**Point defects in crystals that contain oxygen: density of states near the Fermi level and defect formation energy**

The table below lists the density of states near the Fermi level and defect formation energy of 8 point defects in crystals that contain oxygen, which we calculate with PBEsol in VASP 6.6.1.

| crystal | crystal structure | defect | DOS within 0.4 eV of the Fermi level (states/eV per atom) | defect formation energy (eV) |
|---|---|---|---|---|
| Nb2CO | R-3m | C vacancy, cell of 27 atoms | 0.29 | 0.879 |
| CuBiTeO | P4/nmm | O vacancy, cell of 31 atoms | 0.16 | 3.192 |
| CsO2 | I4/mmm | O vacancy, −2% biaxial strain in the (001) plane, cell of 23 atoms | 1.68 | 0.474 |
| SrCuO2 | Cmcm | O vacancy (6-fold site), cell of 31 atoms | 0.22 | 3.991 |
| IrO2 | Cmmm | O vacancy (site 1 of 2), +1% biaxial strain in the (110) plane, cell of 23 atoms | 0.50 | 3.645 |
| VO2 | P4_2/mnm | B interstitial, cell of 25 atoms | 0.44 | -1.850 |
| Ba6Bi3O2 | I4/mmm | O vacancy, cell of 32 atoms | 0.45 | 3.997 |
| MgTi4O8 | R-3m | O vacancy (3-fold site), cell of 25 atoms | 0.46 | 5.640 |

The defect formation energy ranges from -1.850 eV for the B interstitial in VO2 to 5.640 eV for the O vacancy in MgTi4O8. In this table, defect formation energy and density of states near the Fermi level show no clear relation.